# Single layers: computed mean nearest-neighbour distance and minimum direct gap

We calculate the mean nearest-neighbour distance and minimum direct gap of 21 single layers with r2SCAN, using the unnamed code, and collect the results in the table below.

| crystal | mean nearest-neighbour distance (Å) | minimum direct gap (eV) |
|---|---|---|
| Y2Se2O | 2.5079 | 0.47 |
| TiS2 | 2.4236 | 0.65 |
| Nb2InBiSe4S4 | 2.4933 | 0.67 |
| VBiBr2N2 | 2.2018 | 0.76 |
| GeSnSe3S | 2.5363 | 0.84 |
| Ge3BiSb5Te12 | 2.9787 | 1.01 |
| BP | 1.8497 | 1.08 |
| BiSbTe2Se | 2.9838 | 1.15 |
| ThTe3 | 2.9798 | 1.27 |
| Zr2SeS3 | 2.5857 | 1.29 |
| YSbTe2Se | 2.9400 | 1.41 |
| PtSn2Se3S3 | 2.5221 | 1.56 |
| Hf3SeS5 | 2.5551 | 1.60 |
| Sc2TeSeS | 2.6548 | 1.67 |
| ZnGa2S4 | 2.2773 | 1.81 |
| WS2 | 2.4096 | 1.92 |
| ZrTiP2Cl2 | 2.4889 | 1.94 |
| HfSeS | 2.5900 | 1.97 |
| HfS2 | 2.5471 | 2.42 |
| ZnI2 | 2.6314 | 3.40 |
| MgZnBr4 | 2.6380 | 4.29 |

The mean nearest-neighbour distance spans from 1.8497 Å for BP to 2.9838 Å for BiSbTe2Se. For these crystals, knowing the mean nearest-neighbour distance tells us little about the minimum direct gap. Close values of the mean nearest-neighbour distance (2.6548 Å for Sc2TeSeS, 2.6380 Å for MgZnBr4) do not bring close values of the minimum direct gap, which are 1.67 eV and 4.29 eV.